Maximum gap near the Fermi level, change in volume per atom and distance to the site's neighbours in a set of point defects in crystals that contain tungsten

In the following table I have gathered the maximum gap near the Fermi level, change in volume per atom and distance to the site's neighbours of 8 point defects in crystals that contain tungsten, which were obtained from rev-vdW-DF2 calculations carried out in CP2K 2026.2.

| crystal | crystal structure | defect | max. gap near the Fermi level (eV) | change in volume (%) | mean distance to neighbours (Å) |
|---|---|---|---|---|---|
| WMoSe3S | P3m1 | 25% Bi | 0.91 | 4.52 | 2.8859 |
| WSeS | P-3m1 | As-doped, +1.5% biaxial strain in the (0001) plane, cell of 24 atoms | 0.50 | -0.51 | 2.5488 |
| WMoS4 | P-6m2 | 6.25% Cl | 0.51 | 0.22 | 2.5365 |
| W2TeS3 | R3m | 8.33% Cl | 0.66 | 0.02 | 2.5032 |
| W4SeS7 | Pm | 7.14% P | 0.70 | -0.80 | 2.4288 |
| WMoTe4 | P-3m1 | 4.17% P | 0.24 | -1.50 | 2.4286 |
| WMoTe2Se2 | P-6m2 | S-doped, cell of 24 atoms | 0.82 | -1.78 | 2.4038 |
| WS2 | R3m | 14.3% V | 0.87 | -1.59 | 2.3656 |

The two ends of the range of change in volume per atom are WMoSe3S with 25% Bi, with the largest change in volume per atom of 4.52 %, and S-doped WMoTe2Se2, with the smallest change in volume per atom of -1.78 %. There is a tendency in the table for a larger change in volume per atom to go together with a larger distance to the site's neighbours, even if not every crystal fits it. Not all crystals fit this pattern, as the case of WMoS4 with 6.25% Cl and As-doped WSeS shows: the change in volume per atom of WMoS4 with 6.25% Cl is larger (0.22 % against -0.51 %), while its distance to the site's neighbours is smaller (2.5365 Å against 2.5488 Å).